**Table of maximum zone-centre phonon frequency without LO shift and elastic constant C33 for crystals of space group P4/mmm**

The maximum zone-centre phonon frequency without LO shift and elastic constant C33 of 13 crystals of space group P4/mmm are tabulated below. I obtained them from calculations with PET-OMat-S, carried out in UPET.

| crystal | max. phonon at Γ, no LO shift (cm⁻¹) | C33 (GPa) |
|---|---|---|
| TaCrN2 | 490.6 | 583.6 |
| Fe5Co3Pd2 | 268.1 | 229.7 |
| SrFe2SnO6 | 561.1 | 225.9 |
| MnNi5Pd6 | 259.9 | 212.4 |
| Ti2CuW | 289.9 | 195.9 |
| Zn4Ni5Si | 343.4 | 170.0 |
| Al3Ni4Cu | 391.1 | 163.8 |
| Zn2CrAu | 206.7 | 160.6 |
| LaPd2As2 | 200.8 | 144.0 |
| Zn2Ge2Te3Se | 163.9 | 103.5 |
| Zn2CdNi | 200.9 | 77.8 |
| Cu2PbPN | 593.1 | 70.8 |
| Rb2AlTlCl6 | 553.0 | 32.9 |

Maximum zone-centre phonon frequency without LO shift and elastic constant C33 do not appear to be related in any obvious way here.